# Table of minimum direct gap and effective electron mass for crystals of four elements

The table lists the calculated minimum direct gap and effective electron mass of 17 crystals of four elements. All values were obtained with LDA in GPAW. The geometries had been relaxed with PBEsol before the present calculations.

| crystal | minimum direct gap (eV) | electron mass (mₑ) |
|---|---|---|
| BaTiAl2O6 (P4/mmm) | 0.90 | 0.882 |
| Ba2ZrPbO6 (P4/mmm) | 0.90 | 0.210 |
| Al3GaAs2P2 (Pm) | 1.20 | 0.175 |
| LiAlCd2Te4 (I-42m) | 1.43 | 0.132 |
| Mg2ZnCdS4 (Pm) | 1.88 | 0.182 |
| AlGa2InO6 (Cm) | 1.93 | 0.238 |
| Mg2ZnCdO4 (P4mm) | 2.12 | 0.250 |
| AlGaCu2O4 (P-3m1) | 2.14 | 0.542 |
| ZrSnPb2O6 (P4mm) | 2.45 | 0.341 |
| Sr2BiSbO6 (C2/m) | 2.65 | 0.445 |
| HfTi2SnO8 (P2) | 3.12 | 1.208 |
| KLaZr2O6 (P4/mmm) | 3.16 | 0.566 |
| Li2TaNbO6 (R3) | 3.49 | 1.202 |
| BaZr2PbO6 (Cm) | 3.72 | 0.667 |
| BaSrHf2O6 (Imm2) | 3.86 | 0.569 |
| Sr2ZrSnO6 (I4/m) | 4.04 | 0.513 |
| Zr2SiGeO8 (I-4) | 4.17 | 1.585 |

The effective electron mass and the minimum direct gap tend to rise together: where the effective electron mass is larger, the minimum direct gap is mostly larger as well. Compared with ZrSnPb2O6, BaTiAl2O6 has a larger effective electron mass (0.882 mₑ against 0.341 mₑ) but a minimum direct gap that is smaller (0.90 eV against 2.45 eV). This pair runs against the tendency. The 5 crystals that contain aluminium have a mean minimum direct gap of 1.52 eV, the others a mean of 2.96 eV.